The 12 crystals that contain gallium in the table come with their band gaps. These are evGW0@PBEsol results from VASP. All calculations start from structures relaxed with r2SCAN. The column for mean atomic mass comes from the formula alone.

```
crystal    structure  band gap (eV)  mean atomic mass (u)
GaTlSe2       I4/mcm           1.16                   108
GaSe            Pnnm           2.15                    74
Ga2GeSe        I-42d           1.20                    73
Ga2SiSe        I-42d           1.73                    62
AlGa3As3P       Pmm2           1.83                    61
HfZnGa2N4      I-42m           3.37                    55
GaP         wurtzite           2.26                    50
ZnGa2SnN4      I-42m           1.81                    47
ZnGa2GeN4      I-42m           3.13                    42
Sc2GaInN4         Cm           2.47                    41
Be2GaCuS4      I-42m           3.46                    35
GaAl3N4        P-43m           4.98                    26
```

A higher mean atomic mass mostly goes with a smaller band gap here. The tendency does not hold for GaSe compared with Ga2SiSe. GaSe has the higher mean atomic mass, 74 u against 62 u. Its band gap of 2.15 eV is still larger than the 1.73 eV of Ga2SiSe. The mean band gap is 1.56 eV for the 4 crystals that contain selenium. It is 2.91 eV for all other entries.